Computed surface energy and mean nearest-neighbour distance of selected films with (110) faces

UPET calculations at the PET-MAD-S 1.6+D3(BJ) level gave the surface energy and mean nearest-neighbour distance of 11 films with (110) faces shown in the table.

```
crystal           crystal structure    film  surface energy (J/m²)  mean nearest-neighbour distance (Å)
LiI(110)                  rock salt   8.4 Å                    0.3                               2.7729
ZrGeTe4(110)                 Cmc2_1  11.6 Å                    0.8                               2.7294
BaSrSi4(110)                 C222_1  13.3 Å                    1.0                               2.6532
GaSb(110)               zinc blende  13.2 Å                    0.7                               2.6332
BaSrCl2F2(110)                 Imma   8.6 Å                    0.6                               2.6319
CuI(110)                zinc blende   6.3 Å                    0.2                               2.5323
InP(110)                zinc blende  12.6 Å                    0.9                               2.5221
Na3Li3I2Cl4(110)               P2/m  10.4 Å                    0.4                               2.4660
GaAs(110)               zinc blende  16.0 Å                    0.8                               2.4325
AgGaS2(110)                   I-42d   4.1 Å                    0.5                               2.2625
BaO2(110)                    I4/mmm  13.3 Å                    0.6                               1.8742
```

Comparing the mean nearest-neighbour distance with the surface energy for these crystals gives no clear relation. Of all crystals in the table, BaSrSi4(110) has the highest surface energy, at 1.0 J/m². CuI(110) has the lowest, at 0.2 J/m². Separating the 3 crystals that contain iodine from the others gives mean surface energies of 0.3 J/m² and 0.7 J/m², respectively. Na3Li3I2Cl4(110) and GaAs(110) have nearly the same mean nearest-neighbour distance (2.4660 Å and 2.4325 Å) but clearly different surface energies (0.4 J/m² and 0.8 J/m²).